Calculated elastic constant C13, lattice parameter a and Young's modulus of crystals of space group P-62m

This table gives elastic constant C13, lattice parameter a and Young's modulus for 8 crystals of space group P-62m, all values calculated with HSE06 in the unnamed plane-wave code.

```
crystal      C13 (GPa)   a (Å)  Young's modulus (GPa)
Zr3Al3NiCu2        102  6.4946                    194
Zr3Al3Cu2Pd        104  6.5819                    187
Zr3Al3Cu2Pt        106  6.5887                    202
Zr3Al3Cu2Rh        108  6.5083                    176
HfMoSi             152  7.0469                    239
Ta6As5P            153  5.8519                    305
NbMoSi             159  6.8926                    331
TaMoSi             168  6.8989                    354
```

Zr3Al3NiCu2 has the lowest elastic constant C13 (102 GPa), and TaMoSi the highest (168 GPa). A higher elastic constant C13 tends to go with a higher Young's modulus. Zr3Al3Cu2Rh departs from this: its elastic constant C13 is higher than that of Zr3Al3NiCu2 (108 GPa against 102 GPa), yet its Young's modulus is lower (176 GPa against 194 GPa). The elastic constant C13 averages 105 GPa among the 4 crystals that contain zirconium and 158 GPa among the rest.